Computed volume per atom and density for crystals of two elements

Calculations with PBEsol+D3(BJ) in GPAW gave the volume per atom and density listed here for 11 crystals of two elements. The mean atomic mass was derived from the formula rather than computed.

```
crystal   structure  volume per atom (Å³)  mean atomic mass (u)  density (g/cm³)
WMo            Cmmm                 15.12                   140             15.4
Rh3Ir    Cu3Au type                 13.38                   125             15.5
Nb3Sn         Pm-3n                 17.42                    99              9.5
WC          WC type                 10.10                    98             16.1
HfC       NiAs type                 12.04                    95             13.1
FeGe2        I4/mcm                 13.41                    67              8.3
MoP         WC type                 13.77                    63              7.7
TiSe         P4/nmm                 19.52                    63              5.4
TiSe      NiAs type                 15.83                    63              6.7
MgBr2     CdI2 type                 24.86                    61              4.1
KF        rock salt                 17.51                    29              2.8
```

- At the top of the range in volume per atom stood MgBr2 with 24.86 Å³, and at the bottom WC with 10.10 Å³.
- Where the volume per atom was larger, the density was usually lower.
- This did not hold for WMo and FeGe2. WMo had a larger volume per atom (15.12 Å³, against 13.41 Å³ for FeGe2), and yet its density was higher: 15.4 g/cm³ against 8.3 g/cm³.
- Its atoms being heavier on average (140 u against 67 u), WMo ended up denser than FeGe2 despite taking more volume per atom.
- The volume per atom of Nb3Sn (17.42 Å³) was close to that of KF (17.51 Å³), yet their density differed clearly, 9.5 g/cm³ against 2.8 g/cm³.